The numbers in this table are calculated, not measured: work function, density of states near the Fermi level and surface energy for 20 films with (100) faces, from LDA runs in VASP.

```
crystal,crystal structure,film,work function (eV),DOS within 0.2 eV of the Fermi level (states/eV per atom),surface energy (J/m²)
Ta2NbAl9(100),C2/m,12.7 Å,4.4,0.6,2.52
CuH2(100),rutile,10.4 Å,5.3,0.1,0.25
YAg2(100),I4/mmm,9.1 Å,3.8,0.6,1.58
Hf4CN2(100),I4/mmm,6.7 Å,3.2,0.5,2.00
HfAl3(100),I4/mmm,5.9 Å,4.6,0.6,1.96
TiTaSi4(100),Pmma,7.1 Å,4.6,0.4,1.75
NiRu(100),C2/m,4.2 Å,5.3,1.8,2.87
Ni2SiGe(100),P2_1,4.5 Å,4.8,0.4,0.95
Sc3CoC4(100),Immm,5.1 Å,4.1,0.8,2.67
WP(100),Pnma,8.5 Å,5.2,0.5,2.63
BaZrGe2(100),Pmn2_1,5.8 Å,3.2,0.5,0.80
TiAg(100),P4/nmm,5.7 Å,4.0,1.1,1.97
Ir5Ru(100),C2/m,4.4 Å,5.7,1.3,2.86
Pt2SiGe(100),Pmn2_1,5.4 Å,5.0,0.4,1.63
ZrTiSi3Ge(100),C2,6.5 Å,4.3,0.6,1.88
Sn(100),I4_1/amd,11.6 Å,4.3,0.5,0.58
MoSiGe(100),Pmn2_1,8.4 Å,4.9,0.3,2.35
Ni6Pt(100),C2/m,9.9 Å,5.1,1.8,2.94
TaNbN2(100),Imm2,4.4 Å,4.2,0.8,3.54
LaPd2Sb2(100),P4/nmm,4.6 Å,4.5,0.5,0.87
```

Of all crystals in the table, TaNbN2(100) has the highest surface energy (3.54 J/m²) and CuH2(100) the lowest surface energy (0.25 J/m²). On the whole, crystals with a higher surface energy also have a higher density of states near the Fermi level, though not every pair follows this. MoSiGe(100) and YAg2(100) don't fit this. The surface energy of MoSiGe(100) is higher (2.35 J/m² vs. 1.58 J/m²), but its density of states near the Fermi level of 0.3 states/eV per atom is lower than the 0.6 states/eV per atom of YAg2(100). If we group the 3 crystals that contain tantalum on their own, their surface energy averages 2.60 J/m². The others average 1.81 J/m².